This table contains 10 films with (11-20) faces. For each, the band gap, ionisation energy and electron affinity were calculated with revTPSS in VASP. The structures used here come from a prior relaxation with PBEsol.

```
crystal             crystal structure   film  band gap (eV)  ionisation energy (eV)  electron affinity (eV)
Na4HgP2(11-20)                   R-3m  5.0 Å           0.98                     2.9                    1.94
SrCdF4(11-20)                    R-3m  7.9 Å           4.33                     6.7                    2.33
KMgAs(11-20)                   P6_3mc  6.7 Å           0.95                     3.8                    2.84
Zn3Cd2Se2S3(11-20)                R3m  4.0 Å           2.68                     6.0                    3.34
Pb2TeSe(11-20)                   R-3m  4.4 Å           1.41                     4.8                    3.35
Cd2PI(11-20)                     P3m1  6.5 Å           1.74                     5.4                    3.61
Ga5As2P3(11-20)                   R3m  3.9 Å           1.74                     5.4                    3.68
Zn2TeS(11-20)                     R3m  6.1 Å           1.80                     5.5                    3.73
AlInTeC(11-20)                    R3m  7.7 Å           1.08                     4.9                    3.81
GeSn2Te2Se(11-20)                P3m1  8.5 Å           0.61                     4.6                    4.00
```

Ordering the crystals by band gap shows that the ionisation energy is generally higher where the band gap is larger. Compared with GeSn2Te2Se(11-20), Na4HgP2(11-20) has a larger band gap (0.98 eV against 0.61 eV) but an ionisation energy that is lower (2.9 eV against 4.6 eV). This pair runs against the tendency. In the table, the band gap of SrCdF4(11-20) (4.33 eV) is the largest, and that of GeSn2Te2Se(11-20) (0.61 eV) the smallest. Averaged over the 3 crystals that contain cadmium, the band gap is 2.92 eV. For the remaining crystals it is 1.22 eV.